# Ionisation energy, electron affinity and minimum direct gap of films with (001) faces that contain oxygen

The table lists the ionisation energy, electron affinity and minimum direct gap of 6 films with (001) faces that contain oxygen. All values were calculated with PBE in GPAW 26.7.0. The structures used here were not relaxed with the same method. Their relaxation had been done with LDA.

\begin{tabular}{lrrrrr}
\hline
crystal & crystal structure & film & ionisation energy (eV) & electron affinity (eV) & minimum direct gap (eV) \\
\hline
MgO(001) & – & 8 Å, O at the surface & 5.2 & 1.476 & 3.7 \\
ZrHfO4(001) & P2\_1/c & 10.7 Å & 6.5 & 2.865 & 3.6 \\
SiO2(001) & P4\_12\_12 & 8.5 Å & 7.9 & 4.024 & 3.9 \\
TiO2(001) & P4\_2/mnm & 5.8 Å & 6.7 & 4.027 & 2.7 \\
Ta2O5(001) & C2/m & 13.8 Å & 6.4 & 4.182 & 2.4 \\
ZnSnO3(001) & C2/m & 5.8 Å & 7.6 & 5.543 & 2.2 \\
\hline
\end{tabular}

SiO2(001) has the largest minimum direct gap in the table, at 3.9 eV. ZnSnO3(001) has the smallest, at 2.2 eV. As a rule, a larger minimum direct gap goes with a smaller electron affinity in this table. SiO2(001) and MgO(001) form an exception. SiO2(001) has the larger minimum direct gap of the two, with 3.9 eV against 3.7 eV. Its electron affinity, however, is larger, with 4.024 eV against 1.476 eV.